### Films with (11-20) faces that contain phosphorus: surface energy, mean nearest-neighbour distance, ionisation energy and electron affinity

Using VASP 6.6.1 with PBEsol, the surface energy, mean nearest-neighbour distance, ionisation energy and electron affinity were calculated for 10 films with (11-20) faces that contain phosphorus, and the results are collected in the table below.

| crystal | crystal structure | film | surface energy (J/m²) | mean nearest-neighbour distance (Å) | ionisation energy (eV) | electron affinity (eV) |
|---|---|---|---|---|---|---|
| Al2AsP(11-20) | R3m | 15.8 Å | 0.9 | 2.38 | 5.5 | 4.51 |
| Ga5Sb2As2P(11-20) | R3m | 4.1 Å | 0.5 | 2.41 | 5.1 | 3.80 |
| GaBP2(11-20) | P3m1 | 3.5 Å | 0.6 | 1.97 | 5.6 | 4.38 |
| GaIn2P3(11-20) | P3m1 | 4.1 Å | 0.6 | 2.39 | 5.5 | 3.72 |
| Al2Ga2InP5(11-20) | R3m | 3.9 Å | 0.7 | 2.31 | 5.7 | 3.81 |
| GaAlP2(11-20) | P3m1 | 11.5 Å | 0.8 | 2.33 | 5.6 | 4.14 |
| ZnAlPS(11-20) | R3m | 17.2 Å | 0.8 | 2.30 | 5.8 | 4.05 |
| AlGaPN(11-20) | P3m1 | 6.9 Å | 0.5 | 1.98 | 5.3 | 3.76 |
| AlGa3AsP3(11-20) | R3m | 9.7 Å | 0.8 | 2.35 | 5.3 | 4.52 |
| Al4InP5(11-20) | R3m | 7.8 Å | 0.9 | 2.35 | 5.7 | 4.37 |

Among these crystals, the electron affinity is largest for AlGa3AsP3(11-20) (4.52 eV) and smallest for GaIn2P3(11-20) (3.72 eV). Crystals with a higher surface energy mostly have a larger electron affinity as well, although this is a tendency and not a strict rule. ZnAlPS(11-20) departs from this tendency: its surface energy is higher than that of GaBP2(11-20) (0.8 J/m² against 0.6 J/m²), yet its electron affinity is smaller (4.05 eV against 4.38 eV). Taking only the 7 crystals that contain gallium, the mean electron affinity comes out as 4.02 eV, compared with 4.31 eV for the remaining ones.